Calculations with SevenNet-l3i5+D3(BJ), performed in SevenNet, provide the density and volume per atom of 15 crystals that contain mercury, which are shown in the table. The mean atomic mass is derived from the composition given by the formula, not from any calculation.

| crystal | structure | density (g/cm³) | mean atomic mass (u) | volume per atom (Å³) |
|---|---|---|---|---|
| MgZnHgTe3 | C222 | 5.81 | 112.18 | 32.1 |
| HgTe | zinc blende | 7.75 | 164.09 | 35.2 |
| Mg3Zn2HgO6 | Cm | 5.36 | 41.69 | 12.9 |
| Mg2ZnHgSe4 | Cm | 5.03 | 78.81 | 26.0 |
| HgZnTe2 | R3m | 6.86 | 130.29 | 31.5 |
| Zn2Hg2SeS3 | Pmm2 | 6.30 | 88.39 | 23.3 |
| Mg7HgSe2S6 | Cm | 3.17 | 45.06 | 23.6 |
| HgBr2 | Cmc2_1 | 6.28 | 120.13 | 31.8 |
| Mg5ZnHg4Te6S4 | Pm | 5.35 | 94.16 | 29.2 |
| Zn2HgTe3 | P1 | 7.27 | 119.02 | 27.2 |
| HgAs2O6 | P-31m | 6.99 | 49.60 | 11.8 |
| Cd5HgSe6 | Cm | 5.92 | 103.04 | 28.9 |
| MgHgBr4 | P-4m2 | 4.62 | 90.75 | 32.6 |
| Zn2CdHgS4 | P3m1 | 5.29 | 71.50 | 22.5 |
| HgBr | I4/mmm | 7.58 | 140.25 | 30.7 |

In this set, HgTe stands at the top in volume per atom, with 35.2 Å³, and HgAs2O6 at the bottom, with 11.8 Å³. A higher mean atomic mass usually goes together with a larger volume per atom in this table. The comparison of Zn2HgTe3 with MgHgBr4 runs against this pattern. Although Zn2HgTe3 has a higher mean atomic mass (119.02 u versus 90.75 u), its volume per atom of 27.2 Å³ is smaller than that of MgHgBr4 (32.6 Å³). The mean volume per atom is 31.0 Å³ among the 5 crystals that contain tellurium and 24.4 Å³ among those that do not.